For each of 8 crystals of space group Pm-3m, the table gives the Poisson's ratio, elastic constant C11 and shear modulus as calculated with PET-OMat-S in UPET.

| crystal | Poisson's ratio | C11 (GPa) | shear modulus (GPa) |
|---|---|---|---|
| Ti3TlN | 0.377 | 187.4 | 37 |
| SiBi7 | 0.353 | 126.5 | 14 |
| Bi | 0.321 | 96.8 | 18 |
| LiCo3C | 0.287 | 354.3 | 83 |
| NbO | 0.279 | 478.2 | 125 |
| Sc3AlGe | 0.237 | 165.8 | 38 |
| Sc3TlC | 0.167 | 202.3 | 81 |
| BaB6 | 0.127 | 364.7 | 126 |

Where the shear modulus is higher, the elastic constant C11 is mostly higher too. An exception to this is Bi. Its shear modulus (18 GPa) is higher than that of SiBi7 (14 GPa), yet its elastic constant C11 (96.8 GPa) is lower than the 126.5 GPa of SiBi7. The highest shear modulus in the table belongs to BaB6 (126 GPa), the lowest to SiBi7 (14 GPa).